For 10 crystals that contain selenium I ran PBEsol0 calculations in PySCF. The table shows the resulting band gaps. I took the crystal structures from an earlier relaxation with PBE and did not relax them again. The mean atomic mass column comes straight from the chemical formula, not from the calculations.

```
crystal   structure  mean atomic mass (u)  band gap (eV)
Ge2SeS         Pmm2                 64.07           0.98
Cd4SeS3        Pmm2                 78.10           2.18
Ge4TeSe3        R3m                 81.88           1.36
Cd2HgSe3       P3m1                110.39           1.00
SnPbSe2        R-3m                120.96           0.80
Pb2SeS         Pmm2                131.36           1.48
Pb4TeSe3        R3m                149.16           1.65
Hg2TeSe        P3m1                151.94           0.00
Pb2TeSe        R-3m                155.24           1.53
Pb2TeSe        P3m1                155.24           1.96
```

As far as I can tell, the mean atomic mass doesn't follow the band gap here, in either direction.